# Calculated density, elastic constant C13 and elastic constant C33 for crystals that contain zirconium

For 6 crystals that contain zirconium, the table gives density, elastic constant C13 and elastic constant C33. Everything in it was computed with PET-OMAD-S+D3(BJ) in UPET 0.3.1. Mean atomic mass is just worked out from the formula, so it isn't a computed result like the other columns.

| crystal | structure | density (g/cm³) | C13 (GPa) | mean atomic mass (u) | C33 (GPa) |
|---|---|---|---|---|---|
| Zr3Ge3N8 | P-6 | 5.02 | 35.7 | 43 | 244.5 |
| ZrSi5C6 | P31m | 3.83 | 97.5 | 25 | 406.7 |
| ZrO2 | P4_2/nmc | 6.28 | 67.3 | 41 | 322.0 |
| Zr3Si3N8 | P-6 | 4.28 | 27.6 | 34 | 286.4 |
| ZrSiC2 | R3m | 4.60 | 105.4 | 36 | 337.0 |
| Zr2SiN4 | I-42d | 5.18 | 131.4 | 38 | 323.2 |

Zr2SiN4 has the highest elastic constant C13 in the table (131.4 GPa), and Zr3Si3N8 has the lowest elastic constant C13 (27.6 GPa). As a rule, a higher elastic constant C33 goes along with a higher elastic constant C13 in this table, though it doesn't hold for every pair. A case that breaks the pattern is ZrSi5C6. Its elastic constant C33 is higher than that of Zr2SiN4 (406.7 GPa vs. 323.2 GPa), and still its elastic constant C13 is lower, 97.5 GPa against 131.4 GPa for Zr2SiN4. ZrO2 and Zr2SiN4 are practically tied on elastic constant C33 (322.0 GPa vs. 323.2 GPa), while the elastic constant C13 differs clearly (67.3 GPa vs. 131.4 GPa).